Calculated minimum optical phonon frequency, Fermi velocity and mean nearest-neighbour distance for crystals that contain silver

All 6 crystals that contain silver in the table were run through GPAW with r2SCAN to obtain their minimum optical phonon frequency, Fermi velocity and mean nearest-neighbour distance.

```
crystal	structure	min. optical phonon at Γ (cm⁻¹)	mean Fermi velocity (×10⁵ m/s)	mean nearest-neighbour distance (Å)
Li3Ag	Fm-3m	174.4	8.28	2.80
CdAg2Au	Heusler	93.5	13.99	2.86
Li2AgSb	Heusler	53.4	5.91	2.84
MgAg	Cmcm	44.9	12.13	2.83
LiAg2	P6/mmm	-55.9	11.67	2.73
Li2Ag	P6/mmm	-88.9	8.66	2.66
```

- Range of minimum optical phonon frequency: from -88.9 cm⁻¹ for Li2Ag up to 174.4 cm⁻¹ for Li3Ag.
- As a rule, though with exceptions, the minimum optical phonon frequency is higher in crystals whose mean nearest-neighbour distance is larger.
- Not every pair follows the tendency. The mean nearest-neighbour distance of Li2AgSb is larger than that of Li3Ag (2.84 Å versus 2.80 Å), while its minimum optical phonon frequency of 53.4 cm⁻¹ is lower than the 174.4 cm⁻¹ of Li3Ag.

Negative entries in the phonon table stand for imaginary frequencies, so the structure is not stable in this form.